## Crystals of space group F-43m: volume per atom and density

This table holds calculated volume per atom and density for 14 crystals of space group F-43m. The method is PBEsol, and the program is VASP 6.6.1. The mean atomic mass is not a calculated result. It follows from the formula.

```
crystal    volume per atom (Å³)  density (g/cm³)  mean atomic mass (u)
LuNi4Sn                    13.7            10.68                    88
LuInNi4                    13.7            10.64                    87
ZrNbFe4                    13.2             8.55                    68
SrEuMgWO6                  12.3             7.35                    54
PtGe15                     22.6             5.89                    80
In8SbAs7                   29.0             5.61                    98
AlGa7As8                   22.7             5.09                    70
KBaLiZnF6                  13.0             4.63                    36
LaYAl4                     20.9             4.45                    56
NaInH4                      9.7             4.04                    24
Al7InAs8                   23.5             3.98                    56
LaYMg4                     26.2             3.43                    54
CaMgF4                     11.8             3.30                    23
H4NF                        5.3             1.95                     6
```

By and large, the crystals with the larger volume per atom are also those with the higher mean atomic mass. LaYMg4 and LuNi4Sn break the pattern. The volume per atom of LaYMg4 is larger (26.2 Å³ against 13.7 Å³), but its mean atomic mass is lower (54 u against 88 u). Another exception: Al7InAs8 has a larger volume per atom than LuInNi4 (23.5 Å³ against 13.7 Å³) and still a lower mean atomic mass (56 u against 87 u).